### Comparison of lattice parameter a and minimum direct gap across crystals with the half-Heusler structure

Calculations with SCAN in GPAW were carried out for 7 crystals with the half-Heusler structure, and the resulting lattice parameter a and minimum direct gap are tabulated below.

| crystal | a (Å) | minimum direct gap (eV) |
|---|---|---|
| TiCoP | 5.41 | 2.50 |
| TiCoAs | 5.55 | 2.33 |
| TiCoSb | 5.82 | 2.01 |
| TiIrAs | 5.85 | 0.90 |
| TiCoBi | 5.95 | 1.85 |
| TiInAu | 6.24 | 1.17 |
| HfInAu | 6.37 | 1.21 |

A tendency can be seen in the table: where the minimum direct gap is larger, the lattice parameter a is usually smaller. The trend does not hold for HfInAu and TiIrAs: although HfInAu has the larger minimum direct gap of the two (1.21 eV against 0.90 eV), its lattice parameter a of 6.37 Å is larger than the 5.85 Å of TiIrAs. If one element is taken down its group as in TiCoP 2.50 eV, TiCoAs 2.33 eV, TiCoSb 2.01 eV, TiCoBi 1.85 eV, each step is accompanied by a fall in minimum direct gap.